**Band gaps for crystals that contain arsenic**

This table collects calculated band gaps for 9 crystals that contain arsenic, obtained with HSE06 as implemented in VASP. The crystal structures were relaxed with PBEsol before these calculations. The mean atomic mass is not a result of the calculations but follows directly from the formula.

| crystal | structure | mean atomic mass (u) | band gap (eV) |
|---|---|---|---|
| NiAsSe | P2_13 | 71 | 0.000 |
| AlGa5As6 | P3m1 | 69 | 1.490 |
| Ca3AsN | Pnma | 42 | 1.679 |
| TaAs | NiAs type | 128 | 0.000 |
| Ga4In2Sb4AsP | P3m1 | 92 | 0.628 |
| Ca4As2O | I4/mmm | 47 | 1.943 |
| GaAl3As4 | Cm | 56 | 2.106 |
| Ga5InSbAs5 | P3m1 | 80 | 0.436 |
| AlIn3As4 | Cm | 84 | 0.981 |

There is a tendency for the band gap to be smaller where the mean atomic mass is higher. For Ga4In2Sb4AsP and NiAsSe, the tendency is reversed. Although Ga4In2Sb4AsP has the higher mean atomic mass (92 u against 71 u), its band gap of 0.628 eV is larger than that of NiAsSe, 0.000 eV. Taking only the 3 crystals that contain aluminium, the mean band gap comes to 1.526 eV. The remaining crystals give 0.781 eV.